Density and volume per atom of crystals that contain tellurium

The table lists the density and volume per atom of 8 crystals that contain tellurium, calculated with PET-OMAD-S in UPET 0.3.1. We take the mean atomic mass from the chemical formula. No calculation is needed for it.

```
crystal	structure	mean atomic mass (u)	density (g/cm³)	volume per atom (Å³)
Cd3SnTeSe3	P3m1	102.6	5.5	31.2
BeCd2HgTe4	Pm	118.1	6.4	30.8
CdTe	P3_121	120.0	6.6	30.4
CaCu2SiTe4	I-42m	88.2	5.1	28.7
Te4Se5	P1	100.6	6.1	27.5
PtSnTe2S2	P2/m	105.5	7.4	23.6
Cu3TeS3Cl	R3m	56.2	4.8	19.4
TeO2	P4_32_12	53.2	6.1	14.5
```

The lowest density belongs to Cu3TeS3Cl (4.8 g/cm³), the highest density to PtSnTe2S2 (7.4 g/cm³). Crystals with a higher density mostly have a higher mean atomic mass as well. TeO2 runs against this tendency: its density is higher than that of CaCu2SiTe4 (6.1 g/cm³ against 5.1 g/cm³), yet its mean atomic mass is lower (53.2 u against 88.2 u). Density divides the mean atomic mass by the volume per atom. The heavier atoms of CaCu2SiTe4 raise the numerator, but its volume per atom of 28.7 Å³, against 14.5 Å³ for TeO2, raises the denominator even more, so CaCu2SiTe4 is less dense.